## Densities of states near the Fermi level for crystals of space group Cmmm that contain germanium: calculated values

For 11 crystals of space group Cmmm that contain germanium, we calculated densities of states near the Fermi level with PBEsol as implemented in the unnamed code, and the results are collected below. The mean atomic mass simply comes from the formula and is not an output of the calculations.

```
crystal       DOS within 0.2 eV of the Fermi level (states/eV per atom)  mean atomic mass (u)
Ta2SiGe                                                            0.41                115.65
Co3Pd2Si3Ge2                                                       0.53                 61.92
WMoSi2Ge2                                                          0.15                 80.20
Pd2Ru3Si3Ge2                                                       0.32                 74.56
LuGe2                                                              0.34                106.74
Pd2Pt3Si3Ge2                                                       0.36                102.76
Ti2SiGe                                                            0.61                 49.11
NbWSi2Ge2                                                          0.27                 79.70
La3Ge7                                                             0.50                 92.51
Ge3Sn                                                              0.44                 84.15
W2SiGe                                                             0.67                117.10
```

For these crystals, the density of states near the Fermi level does not follow the mean atomic mass in any consistent way. Compare Ta2SiGe and W2SiGe: almost equal in mean atomic mass (115.65 u against 117.10 u), but well apart in density of states near the Fermi level (0.41 states/eV per atom against 0.67 states/eV per atom). The density of states near the Fermi level runs from 0.15 states/eV per atom for WMoSi2Ge2 up to 0.67 states/eV per atom for W2SiGe.